Crystals that contain lead: minimum optical phonon frequency and shear modulus

Each row is one of 7 crystals that contain lead. The columns give the minimum optical phonon frequency and shear modulus. These are calculated values, obtained with PET-MAD-S 1.6 in UPET.

| crystal | structure | min. optical phonon at Γ (cm⁻¹) | shear modulus (GPa) |
|---|---|---|---|
| Si3Ge3PbC | Cm | 84.67 | 52 |
| Ca3PbF8 | Cmmm | 78.04 | 35 |
| BaMg2Pb | P4/mmm | 72.52 | 14 |
| Si3Ge4Pb | P3m1 | 33.76 | 35 |
| GeSnPb2 | Pmm2 | 21.66 | 17 |
| Ca2Sn5Pb | Pmmm | −28.67 | 15 |
| HgPbF3 | R3c | −147.67 | 10 |

The minimum optical phonon frequency is highest for Si3Ge3PbC and lowest for HgPbF3. The values are 84.67 cm⁻¹ and −147.67 cm⁻¹. Sorting by shear modulus roughly sorts by minimum optical phonon frequency too. Crystals with a higher shear modulus mostly have a higher minimum optical phonon frequency. The trend does not hold for GeSnPb2 and BaMg2Pb. Shear modulus: 17 GPa for GeSnPb2, 14 GPa for BaMg2Pb. Minimum optical phonon frequency: 21.66 cm⁻¹ for GeSnPb2, 72.52 cm⁻¹ for BaMg2Pb. So GeSnPb2 has the higher shear modulus, but its minimum optical phonon frequency is lower. The table lists phonon frequencies. Imaginary frequencies are written as negative numbers. Where one appears, the structure is not stable in this form.